### Computed values of mean nearest-neighbour distance and density for crystals of space group Amm2

Calculations with PET-OMat-S in UPET yield the mean nearest-neighbour distance and density of 9 crystals of space group Amm2, which the table collects. Mean atomic masses are given by the formula of each crystal and are not calculated results.

```
crystal      mean atomic mass (u)  mean nearest-neighbour distance (Å)  density (g/cm³)
Sr2Au2BiP                     135                                2.909             8.15
TaNb2P3                        77                                2.548             7.89
La2PdSi6                       61                                2.539             4.97
Co5RuW2                        95                                2.532            13.14
Al3GaSbAs2P                    57                                2.462             3.86
Co5PtSi3                       64                                2.270             8.81
KHf2AsO6                       57                                2.060             6.67
Hf3SnO8                        65                                2.047             9.44
VSn2SbO6                       51                                1.925             4.67
```

Of the crystals in the table, Sr2Au2BiP has the largest mean nearest-neighbour distance, 2.909 Å, and VSn2SbO6 the smallest mean nearest-neighbour distance, 1.925 Å. The mean atomic mass and the mean nearest-neighbour distance mostly rise together: crystals with a higher mean atomic mass usually show a larger mean nearest-neighbour distance. Hf3SnO8 and Al3GaSbAs2P depart from this pattern. The mean atomic mass is higher for Hf3SnO8 (65 u) than for Al3GaSbAs2P (57 u), yet the mean nearest-neighbour distance of Hf3SnO8, at 2.047 Å, is smaller than the 2.462 Å found for Al3GaSbAs2P.